### Table of band gap, surface energy and electron affinity for films with (010) faces

For 7 films with (010) faces, the band gap, surface energy and electron affinity were calculated in VASP with r2SCAN, and the table collects the results.

```
crystal	crystal structure	film	band gap (eV)	surface energy (J/m²)	electron affinity (eV)
GaIn2SbAs2(010)	Imm2	19.3 Å	0.6	0.59	4.102
NaHS(010)	P2_1/m	9.0 Å	3.9	0.32	1.818
SnPb4Te2S3(010)	I4mm	9.3 Å	0.6	0.18	3.531
Sn2Te5(010)	C2/m	4.3 Å	1.2	0.26	3.905
NaCdSb(010)	Pnma	11.8 Å	0.6	0.43	3.471
Sc4InN5(010)	Immm	4.5 Å	1.5	1.21	2.502
KCSN(010)	Pbcm	16.4 Å	4.6	0.21	1.556
```

Taken as a group, the 3 crystals that contain sulfur averaged 3.0 eV in band gap, the remaining ones 1.0 eV. On the whole, the band gap fell as the electron affinity rose, though not in every case. Sn2Te5(010) and NaCdSb(010) went against this. Sn2Te5(010) had the larger electron affinity, 3.905 eV against 3.471 eV, but its band gap, 1.2 eV, was larger than the 0.6 eV of NaCdSb(010).